### Calculated elastic constant C11, band gap, elastic constant C33 and elastic constant C44 for crystals of space group P6_3mc that contain nitrogen

For each of 9 crystals of space group P6_3mc that contain nitrogen, the elastic constant C11, band gap, elastic constant C33 and elastic constant C44 were calculated with PBEsol, using the unnamed code, and are entered in the table.

```
crystal	C11 (GPa)	band gap (eV)	C33 (GPa)	C44 (GPa)
WMo3N4	576.5	0.00	800	301
MoN	581.3	0.00	795	295
AlIn2N3	238.4	0.45	294	54
Ga2InN3	274.4	0.56	335	66
AlGaInN3	283.7	0.91	345	68
Y2AlN3	180.0	1.74	145	53
CuSeCN	53.1	1.80	191	9
AlGa2N3	355.4	2.46	381	95
H4NF	42.4	6.19	44	6
```

On the whole, crystals with a larger band gap have a lower elastic constant C44, though not without exception. Compare AlGa2N3 with AlIn2N3: AlGa2N3 has the larger band gap (2.46 eV against 0.45 eV) but the higher elastic constant C44 (95 GPa against 54 GPa). Calculated with PBEsol, band gaps usually come out smaller than in measurement.